### Crystals that contain tellurium: calculated formation energy, volume per atom, minimum direct gap and density

The formation energy, volume per atom, minimum direct gap and density in this table belong to 12 crystals that contain tellurium and result from calculations with PBE+D3(BJ) in VASP 6.6.1.

\begin{tabular}{lrrrrr}
\hline
crystal & structure & formation energy (eV/atom) & volume per atom (Å³) & minimum direct gap (eV) & density (g/cm³) \\
\hline
Cs2SiTe4 & P-1 & -0.582 & 42.75 & 1.3 & 4.5 \\
ScBi2SbTe6 & Cm & -0.438 & 31.93 & 0.7 & 7.0 \\
InTeCl & P6\_3mc & -0.582 & 30.54 & 0.8 & 5.0 \\
Bi5AsTe5Se4 & P3m1 & -0.244 & 29.93 & 0.2 & 7.7 \\
Sb4Te4SeS & Cm & -0.167 & 29.06 & 0.3 & 6.3 \\
As2Te2Se & R3m & -0.040 & 25.18 & 0.2 & 6.4 \\
LuAgTeSe & R3m & -0.959 & 24.78 & 1.8 & 8.2 \\
W3MoTe8 & Pmm2 & -0.119 & 24.24 & 0.7 & 9.5 \\
WMoTe3Se & P3m1 & -0.271 & 23.02 & 1.1 & 8.9 \\
Y2TeSeO & R3m & -2.239 & 22.40 & 1.0 & 5.9 \\
MoTeSe & Pmma & -0.463 & 22.02 & 0.8 & 7.6 \\
WMo3Te4Se4 & P3m1 & -0.408 & 21.88 & 0.9 & 8.2 \\
\hline
\end{tabular}

As the minimum direct gap rises, the formation energy tends to fall. WMoTe3Se does not fit this tendency: its minimum direct gap is larger than that of InTeCl (1.1 eV against 0.8 eV), yet its formation energy is higher, -0.271 eV/atom against -0.582 eV/atom. Another exception appears for Cs2SiTe4 and Y2TeSeO. The minimum direct gap of Cs2SiTe4 is larger than that of Y2TeSeO, at 1.3 eV versus 1.0 eV, but Cs2SiTe4 has a higher formation energy: -0.582 eV/atom compared with -2.239 eV/atom. Of all entries, As2Te2Se shows the highest formation energy (-0.040 eV/atom) and Y2TeSeO the lowest (-2.239 eV/atom).

Whether all of these crystals can be made is a question these calculations do not answer. Some exist only on paper.